## A comparison of crystals of space group Cm by Young's modulus, longitudinal speed of sound and transverse speed of sound

This table contains 9 crystals of space group Cm together with their Young's modulus, longitudinal speed of sound and transverse speed of sound. None of the values were taken from elsewhere, since I calculated all of them with PBEsol in the unnamed plane-wave code.

\begin{tabular}{lrrr}
\hline
crystal & Young's modulus (GPa) & longitudinal speed of sound (km/s) & transverse speed of sound (km/s) \\
\hline
Sc3Al2InN6 & 349 & 8.89 & 5.25 \\
Al2B4Sb2AsP3 & 178 & 6.98 & 4.20 \\
MgZn3Cd2O6 & 82 & 5.33 & 2.28 \\
SiGe6Sn4C & 91 & 4.51 & 2.56 \\
Ga3BSb3N & 60 & 3.86 & 1.97 \\
AlGa3Bi2As2 & 73 & 3.84 & 2.16 \\
In3Ag3TeSe5 & 62 & 3.68 & 1.78 \\
Ge3Sn3Te3Se2S & 70 & 3.65 & 2.17 \\
KLi3Tl2I3Br3 & 23 & 2.52 & 1.32 \\
\hline
\end{tabular}

Crystals with a higher transverse speed of sound mostly have a higher longitudinal speed of sound as well, though this is a tendency and not a strict rule. For Ge3Sn3Te3Se2S and Ga3BSb3N, the relation is reversed. The transverse speed of sound of Ge3Sn3Te3Se2S is higher (2.17 km/s against 1.97 km/s), but its longitudinal speed of sound is lower (3.65 km/s against 3.86 km/s).

The longitudinal speed of sound ranges from 2.52 km/s for KLi3Tl2I3Br3 to 8.89 km/s for Sc3Al2InN6. I split the table into the 3 crystals that contain aluminium and the rest. The first group has a mean longitudinal speed of sound of 6.57 km/s, the second one of 3.92 km/s.